Below are the band gap, electron affinity and ionisation energy of 12 films with (001) faces. The values come from HSE06@PBE calculations done in GPAW, not from measurement. The relaxation of the structures was carried out with PBE, before the calculations reported here.

```
crystal      crystal structure                    film  band gap (eV)  electron affinity (eV)  ionisation energy (eV)
GeO2(001)                    –  7 Å, Ge at the surface            2.0                    6.49                     8.5
MgSiO3(001)               Pnma                   9.7 Å            5.2                    2.88                     8.1
SnF2(001)             P4_12_12                   8.5 Å            4.8                    1.76                     6.6
Hf2S3O(001)               P2_1                   6.6 Å            2.7                    3.82                     6.5
BaI2(001)                 Pnma                  21.7 Å            4.4                    1.99                     6.4
Ge(001)               P4_32_12         8.9 Å, H-capped            1.8                    3.58                     5.4
CdAs(001)                 Pbca                   4.1 Å            1.6                    3.41                     5.0
BaS(001)             rock salt                   9.6 Å            3.1                    1.79                     4.9
Si(001)                   Cmcm         6.4 Å, H-capped            1.4                    3.54                     4.9
ZnSb(001)                 Pbca                  12.3 Å            0.7                    4.16                     4.8
PbSe(001)            rock salt                  15.5 Å            1.1                    3.66                     4.8
RbH(001)             rock salt                  12.1 Å            3.6                    0.67                     4.3
```

At the top of the range in band gap sits MgSiO3(001) with 5.2 eV, and at the bottom ZnSb(001) with 0.7 eV. As a rule, the band gap tends to be smaller where the electron affinity is larger. An example that does not fit is GeO2(001), whose electron affinity (6.49 eV) is larger than that of Si(001) (3.54 eV), although its band gap (2.0 eV) is larger than that of Si(001) (1.4 eV). A further exception is MgSiO3(001) compared with RbH(001). The electron affinity of MgSiO3(001) is larger (2.88 eV versus 0.67 eV), while its band gap is larger (5.2 eV versus 3.6 eV).